### Results for crystals of space group P-1 that contain hydrogen: lattice parameter b and band gap

Calculated values of lattice parameter b and band gap follow for 16 crystals of space group P-1 that contain hydrogen. Method: PBEsol. Program: VASP.

```
crystal	b (Å)	band gap (eV)
Li2TiZnH8	5.7221	1.171
Ca2MgSb2H4O10	6.1319	2.700
Na5H7Se4O18	7.2999	3.314
NaP3H2O9	7.2963	5.470
NaSb3H2O9	7.8592	1.666
ZnCuH4S2O10	5.2235	0.594
LiHC2O2	4.9212	3.112
MgWH2O5	5.8257	4.646
NaAs3H2O9	7.5625	2.797
CuH2SO5	5.2003	0.556
CsP2H5O8	7.7622	5.470
MgMoH2O5	5.7772	4.032
Ca2MgAs2H4O10	5.8897	3.928
Ca2MgBi2H4O10	5.9885	1.390
ZnH2SO5	5.1089	4.430
Ca2MgP2H4O10	5.7038	5.527
```

The band gap ranges from 0.556 eV for CuH2SO5 to 5.527 eV for Ca2MgP2H4O10. No clear link between the lattice parameter b and the band gap appears in these results. For crystals that contain phosphorus (3 of them), the average band gap is 5.489 eV. For the others it is 2.641 eV.

The calculations say nothing about whether all these crystals can be made. Some exist only on paper.